## Ionisation energy, mean nearest-neighbour distance, band gap and electron affinity for single layers that contain bromine

This table gives the ionisation energy, mean nearest-neighbour distance, band gap and electron affinity of 7 single layers that contain bromine. Every value was computed with r2SCAN+rVV10 using VASP 6.6.1.

```
crystal    ionisation energy (eV)  mean nearest-neighbour distance (Å)  band gap (eV)  electron affinity (eV)
CrCoS2Br2                     6.4                                2.338          0.704                   5.684
CrSBr                         6.6                                2.428          1.038                   5.531
NiBr2                         6.6                                2.538          1.751                   4.867
CrBr3                         7.0                                2.504          2.165                   4.806
PbBr2                         7.3                                3.035          3.203                   4.059
CdBr2                         7.6                                2.788          3.942                   3.644
Bi2BrClO2                     7.6                                2.584          2.960                   4.629
```

Sorting by band gap shows a tendency: the larger the band gap, the larger the mean nearest-neighbour distance, with some departures. For CrBr3 (band gap 2.165 eV, mean nearest-neighbour distance 2.504 Å) and NiBr2 (band gap 1.751 eV, mean nearest-neighbour distance 2.538 Å), the tendency fails: the larger band gap belongs to CrBr3, yet its mean nearest-neighbour distance is smaller. At 3.035 Å, the mean nearest-neighbour distance of PbBr2 is the largest listed. CrCoS2Br2 sits at the other end with 2.338 Å.